Here we gather the calculated elastic constant C11 and bulk modulus of 12 crystals of space group I4/mmm that contain silicon. Every value was obtained with PET-OMat-S using UPET 0.3.1.

```json
[
  {"crystal": "Pd3Ru2Si10", "C11 (GPa)": 163.3, "bulk modulus (GPa)": 139.1},
  {"crystal": "CoPd2Si6", "C11 (GPa)": 187.8, "bulk modulus (GPa)": 128.7},
  {"crystal": "CoPt2Si6", "C11 (GPa)": 206.4, "bulk modulus (GPa)": 148.6},
  {"crystal": "NbSi2", "C11 (GPa)": 219.0, "bulk modulus (GPa)": 158.1},
  {"crystal": "ThNi2Si2", "C11 (GPa)": 242.6, "bulk modulus (GPa)": 148.8},
  {"crystal": "VCo2Si2", "C11 (GPa)": 254.9, "bulk modulus (GPa)": 187.6},
  {"crystal": "Co4NiSi10", "C11 (GPa)": 259.7, "bulk modulus (GPa)": 166.0},
  {"crystal": "ThFe2Si2", "C11 (GPa)": 271.8, "bulk modulus (GPa)": 150.6},
  {"crystal": "ThRu2Si2", "C11 (GPa)": 278.4, "bulk modulus (GPa)": 161.7},
  {"crystal": "ZrRu2Si2", "C11 (GPa)": 292.2, "bulk modulus (GPa)": 185.8},
  {"crystal": "Pt8SiGe3", "C11 (GPa)": 335.8, "bulk modulus (GPa)": 179.7},
  {"crystal": "Pt8Si3Ge", "C11 (GPa)": 351.3, "bulk modulus (GPa)": 195.4}
]
```

Of all the crystals in the table, Pt8Si3Ge has the highest bulk modulus, at 195.4 GPa, whereas CoPd2Si6 has the lowest bulk modulus, at 128.7 GPa. Crystals with a higher elastic constant C11 tend to have a higher bulk modulus as well, although this is a tendency rather than a strict rule. A counterexample is provided by ThRu2Si2, whose elastic constant C11 of 278.4 GPa is higher than the 254.9 GPa of VCo2Si2, while its bulk modulus (161.7 GPa) is nevertheless lower than the 187.6 GPa of VCo2Si2.